## Table of maximum shift of a host atom and outward shift of the neighbours for point defects in crystals that contain germanium

This table gives calculated maximum shift of a host atom and outward shift of the neighbours for 9 point defects in crystals that contain germanium. The method is PBE, and the program is GPAW.

| crystal | crystal structure | defect | max. shift of a host atom (Å) | mean outward shift of neighbours (Å) |
|---|---|---|---|---|
| Si2Ge | Cm | Si vacancy (site 8 of 8), cell of 23 atoms | 0.9 | 0.2 |
| Si5Ge3 | Pm | Ge vacancy (site 6 of 6), cell of 31 atoms | 0.9 | 0.2 |
| Si4Ge3Sn | Cm | Si vacancy (next to 1 Ge, 1 Si and 2 Sn), cell of 31 atoms | 0.5 | -0.3 |
| Ge3C | R3m | Ge-on-C antisite, cell of 28 atoms | 0.4 | 0.3 |
| SiGe4 | C2/m | Ge vacancy (site 1 of 4), cell of 29 atoms | 0.4 | -0.3 |
| SiGe7 | Pmm2 | Ge vacancy (site 2 of 5), cell of 31 atoms | 0.3 | -0.2 |
| CaGaGeH | P3m1 | H vacancy, cell of 35 atoms | 0.2 | -0.2 |
| GeSnO4 | Pmn2_1 | O vacancy (next to 3 Sn), cell of 23 atoms | 0.1 | 0.0 |
| Ge5Sn3 | P3m1 | Sn-on-Ge antisite (site 4 of 5), cell of 32 atoms | 0.1 | 0.1 |

The maximum shift of a host atom does not follow the outward shift of the neighbours in any clear way within this set.